# Density of states near the Fermi level and Fermi velocity of crystals of space group I4/mmm

The values in this table are calculated density of states near the Fermi level and Fermi velocity for 8 crystals of space group I4/mmm, obtained with PBEsol as implemented in FLEUR MaX-R8.1. Geometries were taken from a prior relaxation with r2SCAN. The mean atomic mass is taken from the formula rather than from the calculations.

| crystal | DOS within 0.2 eV of the Fermi level (states/eV per atom) | mean atomic mass (u) | mean Fermi velocity (×10⁵ m/s) |
|---|---|---|---|
| Cu3Si | 0.229 | 55 | 8.9 |
| NiCu2 | 0.681 | 62 | 4.3 |
| Cu3Ag | 0.294 | 75 | 10.9 |
| Nb2V | 1.609 | 79 | 3.8 |
| Ag3Pd | 0.295 | 108 | 9.8 |
| AgPt2 | 1.212 | 166 | 3.3 |
| PdPt3 | 1.864 | 173 | 3.2 |
| Au3Pd | 0.334 | 174 | 9.0 |

- A higher Fermi velocity is, as a rule, accompanied by a lower density of states near the Fermi level.
- Compare Ag3Pd and Cu3Si: the Fermi velocity is 9.8 ×10⁵ m/s for Ag3Pd and 8.9 ×10⁵ m/s for Cu3Si, while the density of states near the Fermi level is 0.295 states/eV per atom and 0.229 states/eV per atom. So the crystal with the higher Fermi velocity here has the higher density of states near the Fermi level.
- Splitting the table gives a mean density of states near the Fermi level of 0.401 states/eV per atom for the 3 crystals that contain copper and 1.063 states/eV per atom for all others.
- PdPt3 has the highest density of states near the Fermi level, 1.864 states/eV per atom, while Cu3Si has the lowest, 0.229 states/eV per atom.